Calculated effective electron mass and band gap of crystals of space group Cc

For 15 crystals of space group Cc, effective electron mass and band gap were calculated with PBEsol in GPAW and are tabulated below. The column of mean atomic mass needs no calculation, since the formula fixes it.

```
crystal     mean atomic mass (u)  electron mass (mₑ)  band gap (eV)
Ga2Se3                      75.3               0.125          1.039
BaTeSe                     114.6               0.127          0.371
AlAgSeS                     61.5               0.163          1.402
In2Ag2GeS6                  64.6               0.178          0.738
Zn4SiS6                     43.8               0.234          1.581
BaSeS                       82.8               0.259          0.902
RbAlPBr                     55.8               0.288          1.958
AlIn3S4                     62.5               0.315          1.225
Si5GeN8                     23.2               0.508          4.096
Si2CSO                      23.2               0.630          2.644
GeCN2O                      25.7               0.765          4.016
ScAgSeS                     66.0               0.890          1.537
TaCu3As2I2                  96.9               1.262          0.427
Ti2SiN4                     25.7               1.614          1.344
P2Te2O9                     35.5               2.321          3.654
```

Of all entries, Si5GeN8 has the largest band gap, at 4.096 eV, and BaTeSe the smallest, at 0.371 eV. Broadly, a crystal with a higher mean atomic mass has a smaller band gap. This does not hold for RbAlPBr and Ti2SiN4. Although RbAlPBr has the higher mean atomic mass (55.8 u against 25.7 u), its band gap of 1.958 eV is larger than the 1.344 eV of Ti2SiN4. The 3 crystals that contain oxygen have a mean band gap of 3.438 eV, the others one of 1.385 eV.